# Table of effective hole mass, band gap and formation energy for crystals that contain aluminium

Calculations with PBEsol in the unnamed plane-wave code give the effective hole mass, band gap and formation energy of the 10 crystals that contain aluminium listed below.

```
crystal,hole mass (mₑ),band gap (eV),formation energy (eV/atom)
Al5In2Sb4AsP2 (Cm),0.3,0.5,-0.200
AlGa3SbAsP2 (Aem2),0.3,0.4,-0.318
Al3GaInBP6 (Cm),0.3,0.4,-0.328
Al2Ga4SbP5 (Pm),0.3,0.5,-0.350
AlGaCu2Te2Se2 (C2),0.2,0.4,-0.372
AlInP2 (Pmc2_1),0.3,1.4,-0.386
TiAl2Ru (F-43m),0.6,0.5,-0.561
AlInCu2SeS3 (P1),0.4,0.6,-0.629
AlBN2 (P3m1),1.1,3.5,-1.051
YAl2BO6 (R32),1.6,3.2,-2.716
```

The 3 crystals that contain boron have a mean band gap of 2.4 eV, the others one of 0.6 eV. As a rule, though not without exceptions, a higher formation energy goes with a smaller band gap in this table. The tendency does not hold for Al5In2Sb4AsP2 and AlGaCu2Te2Se2. The formation energy of Al5In2Sb4AsP2 is higher (-0.200 eV/atom against -0.372 eV/atom), but its band gap is larger (0.5 eV against 0.4 eV).